### Computed Young's modulus and minimum optical phonon frequency of crystals of space group C2/m that contain nitrogen

All 12 crystals of space group C2/m that contain nitrogen in the table were calculated in MACE 0.3.16 with MACE-MPA-0, and the Young's modulus and minimum optical phonon frequency given are the resulting values.

<table>
<tr><th>crystal</th><th>Young's modulus (GPa)</th><th>min. optical phonon at Γ (cm⁻¹)</th></tr>
<tr><td>Y3Sc2AlN6</td><td>282.4</td><td>-311</td></tr>
<tr><td>Y3Sc2GaN6</td><td>238.2</td><td>-209</td></tr>
<tr><td>ScGaIn4N6</td><td>217.5</td><td>28</td></tr>
<tr><td>HfNb5N6</td><td>259.6</td><td>48</td></tr>
<tr><td>Y3Sc2InN6</td><td>283.5</td><td>80</td></tr>
<tr><td>Zr5HfN6</td><td>329.5</td><td>95</td></tr>
<tr><td>HfMo3N4</td><td>372.2</td><td>104</td></tr>
<tr><td>WMoN2</td><td>571.0</td><td>114</td></tr>
<tr><td>Y2Sc3N5</td><td>346.1</td><td>150</td></tr>
<tr><td>Sc5AlN6</td><td>367.0</td><td>151</td></tr>
<tr><td>YScN2</td><td>336.6</td><td>157</td></tr>
<tr><td>Ti6CN5</td><td>458.9</td><td>179</td></tr>
</table>

A higher Young's modulus tends to go with a higher minimum optical phonon frequency, although not in every case. Comparing HfMo3N4 and YScN2 shows an exception. The Young's modulus is higher for HfMo3N4 (372.2 GPa) than for YScN2 (336.6 GPa). The minimum optical phonon frequency, however, is lower for HfMo3N4 (104 cm⁻¹) than for YScN2 (157 cm⁻¹). The series Y3Sc2AlN6 -311 cm⁻¹, Y3Sc2GaN6 -209 cm⁻¹, Y3Sc2InN6 80 cm⁻¹ changes a single element down a group, and the minimum optical phonon frequency rises with each step. Y3Sc2AlN6 and Y3Sc2InN6 have almost the same Young's modulus (282.4 GPa and 283.5 GPa), but their minimum optical phonon frequency differs clearly: -311 cm⁻¹ against 80 cm⁻¹.

A negative entry in this phonon table marks an imaginary frequency, and a structure with one is not stable in the form given. It should be kept in mind that this sort of calculation does not establish whether the crystals can be made, and some are purely hypothetical.